The band gaps shown here for 7 crystals that contain antimony were not measured but calculated, with GLLB-SC as implemented in GPAW. The crystal structures had been relaxed beforehand with PBE. Unlike the other columns, the mean atomic mass was derived from the formula of each crystal rather than calculated.

| crystal | band gap (eV) | mean atomic mass (u) |
|---|---|---|
| BaSrMg4Sb4 (P-3m1) | 1.913 | 80.92 |
| BSb (zinc blende) | 1.134 | 66.28 |
| GaAlSb2 (Pmc2_1) | 0.808 | 85.06 |
| B6Sb (R-3m) | 2.878 | 26.66 |
| BiSbO4 (Cmmm) | 2.009 | 65.79 |
| AlSb (wurtzite) | 1.840 | 74.37 |
| Zr2Rh2BiSb (R3m) | 1.318 | 119.83 |

In most cases, a higher mean atomic mass was accompanied by a smaller band gap. An exception to this tendency was BaSrMg4Sb4: its mean atomic mass was higher than that of BSb (80.92 u against 66.28 u), yet its band gap was larger (1.913 eV against 1.134 eV). Although the mean atomic mass of BSb, 66.28 u, was close to that of BiSbO4, 65.79 u, their band gap differed markedly, at 1.134 eV and 2.009 eV. The largest band gap in the table was found for B6Sb (2.878 eV), the smallest for GaAlSb2 (0.808 eV).